# Maximum zone-centre phonon frequency without LO shift, volume per atom and elastic constant C33 in crystals of space group P4/mmm

For 9 crystals of space group P4/mmm, the maximum zone-centre phonon frequency without LO shift, volume per atom and elastic constant C33 given below were calculated with PET-OMat-S using UPET. Mean atomic masses derive from the formulas, not from the calculations.

```
crystal     max. phonon at Γ, no LO shift (cm⁻¹)  volume per atom (Å³)  C33 (GPa)  mean atomic mass (u)
La2TiNiO6                                    703                 12.19     282.13                    48
Fe6CoGe                                      301                 11.68     172.25                    58
VPb2AsO6                                     493                 12.45     222.20                    64
TiNbPb2O6                                    589                 13.27     291.51                    65
V2FePd                                       297                 13.00     291.75                    66
Co6WMo                                       252                 11.53     359.47                    79
GaSnTe2                                       82                 29.69      76.53                   111
Cs2LuAuI6                                    136                 46.89       8.18                   140
NiAg2Au4Pt                                   180                 16.75     157.84                   157
```

Volume per atom and elastic constant C33 tend to move in opposite directions, a larger volume per atom mostly going with a lower elastic constant C33. Although the volume per atom of TiNbPb2O6 is larger than that of Fe6CoGe (13.27 Å³ against 11.68 Å³), its elastic constant C33 is higher (291.51 GPa against 172.25 GPa). The comparison of V2FePd with La2TiNiO6 also runs counter to the tendency. The volume per atom of V2FePd is larger (13.00 Å³ against 12.19 Å³), while its elastic constant C33 (291.75 GPa) is higher than that of La2TiNiO6 (282.13 GPa).